**Calculated degree of spin polarisation near the Fermi level and maximum atomic spin moment of crystals that contain manganese**

We calculated the degree of spin polarisation near the Fermi level and maximum atomic spin moment of 9 crystals that contain manganese with PBE, using CP2K, and list them in the following table. All calculations used structures relaxed beforehand with PBEsol. The listed mean atomic mass derives from composition alone, not from the calculations.

| crystal | mean atomic mass (u) | degree of spin polarisation (%) | max. spin moment of an atom (μB) |
|---|---|---|---|
| Mn3AlN (Pm-3m) | 41.2 | 25.82 | 1.05 |
| Mn3FeSi4 (R3) | 41.6 | 57.31 | 0.96 |
| MnAl2Ni (P4/mmm) | 41.9 | 34.35 | 1.35 |
| BaSrMn2O5 (Pmmm) | 46.1 | 35.01 | 3.39 |
| TaMn2Al (Heusler) | 79.5 | 98.64 | 1.26 |
| LaMnAs (P4/nmm) | 89.6 | 57.41 | 1.63 |
| MnGa2Ir (P4/mmm) | 96.7 | 13.49 | 2.67 |
| MnInNiPt (F-43m) | 105.9 | 30.99 | 4.01 |
| LiMnBi2 (P4/nmm) | 120.0 | 21.53 | 3.79 |

The maximum atomic spin moment is largest for MnInNiPt, at 4.01 μB, and smallest for Mn3FeSi4, at 0.96 μB. In most cases, the higher the mean atomic mass, the larger the maximum atomic spin moment. LaMnAs runs against this trend: its mean atomic mass is higher than that of BaSrMn2O5 (89.6 u against 46.1 u), yet its maximum atomic spin moment is smaller (1.63 μB against 3.39 μB). For the 3 crystals that contain aluminium, the mean maximum atomic spin moment comes to 1.22 μB. The other crystals average 2.74 μB.